### Calculated maximum atomic spin moments of crystals that contain cobalt

Below are calculated values of the maximum atomic spin moments for 9 crystals that contain cobalt. The method is optB88-vdW, and the program is SIESTA 5.4.2. These calculations start from structures relaxed with PBE. Unlike the other columns, the mean atomic mass comes from the formula alone.

| crystal | structure | mean atomic mass (u) | max. spin moment of an atom (μB) |
|---|---|---|---|
| CoRh7Ru6 | P3m1 | 99.0 | 1.40 |
| Cd3CoSe4 | Amm2 | 89.0 | 2.45 |
| CaCoAgAs2 | I-4m2 | 71.3 | 1.16 |
| CaCoPdAs2 | I-4m2 | 71.1 | 1.17 |
| TiNb3Co8 | P-4m2 | 66.5 | 0.00 |
| Co8SiGe3 | P-6m2 | 59.8 | 0.01 |
| CaCoPdP2 | I-4m2 | 53.5 | 1.00 |
| Co4C | Pm-3m | 49.5 | 1.94 |
| CoNiF4 | Cmmm | 32.3 | 2.58 |

At the top of the range in maximum atomic spin moment stands CoNiF4, with 2.58 μB. At the bottom stands TiNb3Co8, with 0.00 μB. No clear link between the maximum atomic spin moment and the mean atomic mass can be seen here.

Some of these crystals exist only on paper. Calculations like these do not show whether they can be made.